Crystals of four elements: formation energy and degree of spin polarisation near the Fermi level

For 13 crystals of four elements I calculated the formation energy and degree of spin polarisation near the Fermi level with PBEsol, using GPAW, and collected the results below. The mean atomic mass column isn't a calculated result. It follows directly from the formula.

| crystal | structure | formation energy (eV/atom) | mean atomic mass (u) | degree of spin polarisation (%) |
|---|---|---|---|---|
| MnAgPtSn | F-43m | −0.0994 | 119 | 6.89 |
| CoPdPtRu | Pmmm | 0.1613 | 115 | 8.95 |
| BaCoPtAs2 | I-4m2 | −0.6196 | 108 | 8.20 |
| VPdPtSi | Pmc2_1 | −0.3874 | 95 | 28.86 |
| Fe5Co2NiPt2 | P4/mmm | −0.0639 | 85 | 52.77 |
| MnNiPdGe | F-43m | −0.2039 | 73 | 19.71 |
| Y2Mn2AlSb | Amm2 | −0.2905 | 73 | 27.99 |
| LaCoAsO | P4/nmm | −1.8859 | 72 | 26.55 |
| Na2OsBr3Cl3 | Fmm2 | −0.9514 | 65 | 95.77 |
| V2AuBiO6 | Pmm2 | −1.5688 | 60 | 47.16 |
| Ba2MnCoO6 | P4/mmm | −1.9391 | 48 | 25.08 |
| Cs2NaMnF6 | Fm-3m | −2.6675 | 46 | 100.00 |
| MnFe2CoB4 | Pm | −0.4487 | 34 | 62.92 |

Crystals with a higher degree of spin polarisation near the Fermi level mostly have a lower mean atomic mass, though not in every case. Fe5Co2NiPt2 and Ba2MnCoO6 go against this. Fe5Co2NiPt2 has the higher degree of spin polarisation near the Fermi level of the two (52.77 % against 25.08 %), yet its mean atomic mass is higher: 85 u against 48 u. VPdPtSi and MnNiPdGe are another exception: VPdPtSi has the higher degree of spin polarisation near the Fermi level (28.86 % against 19.71 %), yet its mean atomic mass is higher (95 u against 73 u).